### Films that contain silicon and their calculated work function and mean nearest-neighbour distance

In the table below are the work function and mean nearest-neighbour distance of 9 films that contain silicon. These values were not taken from elsewhere but calculated by us with PBE in VASP 6.6.1.

```
crystal	crystal structure	film	work function (eV)	mean nearest-neighbour distance (Å)
HfPdSi(001)	Pnma	7.6 Å	3.884	2.572
WMo2Si6(001)	C222	6.6 Å	4.298	2.536
NiPtSiGe(100)	Pmn2_1	7.1 Å	4.703	2.354
Ni2HgSi(110)	P4/mmm	4.0 Å	4.676	2.469
CoPdSi2(100)	P2_1	9.3 Å	4.596	2.376
TiNbSi2(100)	Immm	7.1 Å	3.983	2.574
NbWSi4(100)	C2/m	8.0 Å	4.274	2.566
Si2C(010)	C2/m	4.8 Å	4.644	1.741
Si4GeC(11-20)	–	7 Å, Ge at the surface	4.645	2.122
```

- The work function ranges from 3.884 eV for HfPdSi(001) up to 4.703 eV for NiPtSiGe(100).
- As the work function becomes larger, the mean nearest-neighbour distance generally becomes smaller, though a few crystals may depart from this pattern.
- This tendency does not hold everywhere. NiPtSiGe(100) has a larger work function than Si2C(010) (4.703 eV against 4.644 eV), yet its mean nearest-neighbour distance of 2.354 Å is larger than the 1.741 Å of Si2C(010).
- Although the work function of Ni2HgSi(110) (4.676 eV) is very close to that of Si2C(010) (4.644 eV), the two differ clearly in mean nearest-neighbour distance, with 2.469 Å against 1.741 Å.